The table lists the volume per atom, formation energy and band gap of 12 crystals of space group Cm, calculated with PBEsol+D3(BJ) in SIESTA 5.4.2.

```
crystal      volume per atom (Å³)  formation energy (eV/atom)  band gap (eV)
GaInH6N2F6                   9.53                      −1.690           4.71
LuAlGa2O6                   11.31                      −2.707           2.73
In2SiGeO7                   12.28                      −2.057           2.32
Zn2Al3InO8                  10.40                      −2.366           2.31
Zn6Cd2SeS7                  20.69                      −0.740           1.69
Ga2SeS                      22.04                      −0.657           1.11
Al2SeS                      22.25                      −0.790           1.03
Al5Sb2As3                   24.95                      −0.225           1.02
Cd4Te2SeS                   29.58                      −0.373           0.58
In2SeS                      26.48                      −0.538           0.52
Cd2HgSeS2                   25.01                      −0.531           0.49
GaIn4Sb3As2                 30.24                      −0.065           0.00
```

Among these crystals, the volume per atom is largest for GaIn4Sb3As2 (30.24 Å³) and smallest for GaInH6N2F6 (9.53 Å³). The band gap and the volume per atom tend to move in opposite directions: a larger band gap usually goes with a smaller volume per atom. The tendency does not hold for Cd4Te2SeS and Cd2HgSeS2. Although the band gap of Cd4Te2SeS is larger (0.58 eV against 0.49 eV), its volume per atom is larger (29.58 Å³ against 25.01 Å³).